Below are 15 point defects in crystals that contain oxygen. For each, the table gives maximum gap near the Fermi level and maximum atomic spin moment as calculated with TASK in VASP. Before these calculations, all structures had been relaxed with r2SCAN.

| crystal | crystal structure | defect | max. gap near the Fermi level (eV) | max. spin moment of an atom (μB) |
|---|---|---|---|---|
| NiMoO4 | P2/c | Cu-doped, cell of 24 atoms | 0.76 | 1.674 |
| MgAl2O4 | Cmcm | Na-doped, cell of 42 atoms | 7.43 | 0.282 |
| MgMoO4 | C2/m | In-doped, cell of 24 atoms | 4.02 | 0.385 |
| TiVO3 | R3c | Mn-doped, cell of 40 atoms | 0.62 | 4.492 |
| In2Si2O7 | C2/m | Pb-doped, cell of 33 atoms | 3.29 | 0.294 |
| Li3TaO4 | I-43m | Mg-doped, cell of 32 atoms | 4.56 | 0.380 |
| ZrO2 | Pca2_1 | 25% Ca | 4.01 | 0.584 |
| TiO2 | rutile | 12.5% Br | 1.17 | 0.477 |
| BaWO4 | I4_1/a | Cs-doped, cell of 24 atoms | 5.72 | 0.124 |
| La2O3 | P-3m1 | Br-doped, cell of 45 atoms | 4.43 | 0.062 |
| Ta3NbO10 | Cm | 10% N | 1.74 | 0.603 |
| LaVO4 | I4_1/amd | 25% W | 3.58 | 0.329 |
| ZnMoO4 | P2/c | Ag-doped, cell of 24 atoms | 1.53 | 0.472 |
| HfSiO4 | I4_1/amd | 25% Na | 5.59 | 0.475 |
| BeO | wurtzite | P-doped, cell of 72 atoms | 6.18 | 0.360 |

Maximum gap near the Fermi level and maximum atomic spin moment tend to move in opposite directions. Where the maximum gap near the Fermi level is larger, the maximum atomic spin moment is mostly smaller. Compare HfSiO4 with 25% Na with Pb-doped In2Si2O7. HfSiO4 with 25% Na has the larger maximum gap near the Fermi level (5.59 eV against 3.29 eV), but its maximum atomic spin moment is larger (0.475 μB against 0.294 μB).

Crystals that contain molybdenum number 3. On average their maximum gap near the Fermi level is 2.10 eV. For the remaining crystals it is 4.03 eV. Na-doped MgAl2O4 has the largest maximum gap near the Fermi level in the table, 7.43 eV. Mn-doped TiVO3 has the smallest maximum gap near the Fermi level, 0.62 eV.